### Crystals that contain yttrium: maximum atomic spin moment and formation energy

The table lists the maximum atomic spin moment and formation energy of 10 crystals that contain yttrium, calculated with PBE in VASP 6.6.1.

| crystal | max. spin moment of an atom (μB) | formation energy (eV/atom) |
|---|---|---|
| LaYCo8B2 (P6/mmm) | 1.60 | −0.263 |
| Y2CoBiAs (P6_3/mmc) | 0.97 | −0.752 |
| YFe11Re (Imm2) | 2.49 | −0.022 |
| Y3Ga8Fe3 (Immm) | 2.40 | −0.461 |
| YFe2RhGe2 (Cmmm) | 1.40 | −0.481 |
| Y2Mn2N3Cl3 (P-6m2) | 4.03 | −0.911 |
| YNi11Mo (Imm2) | 0.00 | −0.140 |
| YMn4C4 (P4_2/nmc) | 0.47 | 0.084 |
| YNi4C (P6/mmm) | 0.00 | −0.265 |
| Y2TiAlO6 (Fm-3m) | 0.43 | −3.056 |

Sorting by formation energy gives no clear order in the maximum atomic spin moment. These calculations do not show whether all of these crystals can be made. Some of them exist only on paper.